Below are lattice parameter c and density of states near the Fermi level for 11 crystals with the hcp structure. The values come from PBE+rVV10L calculations run in VASP 6.6.1.

```
crystal  c (Å)  DOS within 0.2 eV of the Fermi level (states/eV per atom)
Os        4.34                                                        0.6
Re        4.48                                                        0.8
Ti        4.63                                                        1.1
Pt        4.74                                                        2.0
Ag        4.77                                                        0.3
Al        4.79                                                        0.4
Ge        4.83                                                        0.4
Mg        5.15                                                        0.4
Sn        5.47                                                        0.5
Y         5.65                                                        2.0
Pb        5.79                                                        0.5
```

Across these crystals, density of states near the Fermi level does not follow lattice parameter c in any clear way. With lattice parameter c values of 4.74 Å and 4.77 Å, Pt and Ag are almost alike. In density of states near the Fermi level they are not: 2.0 states/eV per atom against 0.3 states/eV per atom.